**Change in volume per atom and distance to the site's neighbours of point defects in crystals that contain nitrogen**

This page collects calculated change in volume per atom and distance to the site's neighbours for 8 point defects in crystals that contain nitrogen. The calculations were carried out in VASP 6.6.1 at the PBEsol level.

```
crystal	crystal structure	defect	change in volume (%)	mean distance to neighbours (Å)
TaNb4N5	P-6m2	25% Bi	10.4	2.697
Ga3PN2	R3	Sn-doped, cell of 24 atoms	3.0	2.337
Sc3AlInN5	I4mm	20% C	2.4	2.307
TiNbCN	I-4m2	25% B	2.0	2.196
TaNbN	Cm	11.1% C	0.4	2.150
ScAlIn2N4	Pm	12.5% O	1.0	2.137
Ga3In2N5	R3m	6.67% O	0.3	2.119
GaAlN2	P3m1	Zn-doped, cell of 36 atoms	0.2	2.000
```

The largest change in volume per atom in the table is found for TaNb4N5 with 25% Bi (10.4 %), the smallest for Zn-doped GaAlN2 (0.2 %). Crystals with a larger change in volume per atom tend to have a larger distance to the site's neighbours as well. This does not hold for every pair. ScAlIn2N4 with 12.5% O has a larger change in volume per atom than TaNbN with 11.1% C (1.0 % against 0.4 %), but a smaller distance to the site's neighbours (2.137 Å against 2.150 Å). A mean change in volume per atom of 4.3 % is found for the 3 crystals that contain niobium, compared with 1.4 % for the rest.